# Calculated lattice parameter c, lattice parameter b and heat capacity at 300 K for crystals of space group Pmma

We start from a table of 9 crystals of space group Pmma. The columns give the lattice parameter c, lattice parameter b and heat capacity at 300 K, which were obtained from PET-OMAD-S calculations run in UPET 0.3.1.

| crystal | c (Å) | b (Å) | isobaric heat capacity at 300 K (J/(K·mol of atoms)) |
|---|---|---|---|
| VPt | 4.74 | 2.67 | 23.7 |
| PtMo | 4.92 | 2.72 | 23.9 |
| PtRe | 4.84 | 2.73 | 24.4 |
| PtW | 4.94 | 2.73 | 24.3 |
| IrMo | 4.79 | 2.75 | 23.9 |
| IrW | 4.81 | 2.76 | 24.2 |
| NbPt | 4.99 | 2.78 | 24.3 |
| TaPt | 4.97 | 2.78 | 24.5 |
| MgCd | 5.09 | 3.26 | 25.0 |

Comparing the columns, crystals with a higher heat capacity at 300 K mostly have a larger lattice parameter c as well. Compare PtRe and PtW. PtRe has the higher heat capacity at 300 K, 24.4 J/(K·mol of atoms) against 24.3 J/(K·mol of atoms). But its lattice parameter c, 4.84 Å, is smaller than the 4.94 Å of PtW. Going down the group in the series VPt 23.7 J/(K·mol of atoms), NbPt 24.3 J/(K·mol of atoms), TaPt 24.5 J/(K·mol of atoms), the heat capacity at 300 K grows steadily from one crystal to the next.